### Elastic constant C13, density of states near the Fermi level and formation energy of crystals that contain niobium

This table holds calculated values of elastic constant C13, density of states near the Fermi level and formation energy for 11 crystals that contain niobium. The calculations used r2SCAN and were run in VASP. The mean atomic mass is not a result of the calculations. It follows directly from the formula.

| crystal | structure | mean atomic mass (u) | C13 (GPa) | DOS within 0.2 eV of the Fermi level (states/eV per atom) | formation energy (eV/atom) |
|---|---|---|---|---|---|
| NbRh | P4/mmm | 98 | 179 | 0.789 | -0.4597 |
| TiNb2SiC4 | P3m1 | 39 | 167 | 0.455 | -0.1446 |
| NbMoC2 | P4/mmm | 53 | 153 | 0.451 | -0.2973 |
| TiNbN2 | P4/mmm | 42 | 147 | 0.466 | -1.5636 |
| Ta2NbP3 | P-3m1 | 91 | 142 | 0.596 | -0.5490 |
| NbS | I4_1md | 62 | 124 | 0.544 | -1.0896 |
| NbAl5Pt2 | I4/mmm | 77 | 116 | 0.387 | -0.6949 |
| NbAl | P4/mmm | 60 | 113 | 0.471 | -0.3463 |
| NbAl5Ni2 | I4/mmm | 43 | 101 | 0.263 | -0.5702 |
| NbSi2 | P6_422 | 50 | 82 | 0.351 | -0.5340 |
| BaNbPO2 | P4/mmm | 59 | 48 | 0.223 | -2.0861 |

At the top of the elastic constant C13 range stands NbRh with 179 GPa. At the bottom stands BaNbPO2 with 48 GPa. Crystals with a higher density of states near the Fermi level mostly have a higher elastic constant C13 as well. An exception appears between Ta2NbP3 (density of states near the Fermi level 0.596 states/eV per atom, elastic constant C13 142 GPa) and TiNb2SiC4 (density of states near the Fermi level 0.455 states/eV per atom, elastic constant C13 167 GPa). The density of states near the Fermi level is higher for Ta2NbP3, but its elastic constant C13 is lower.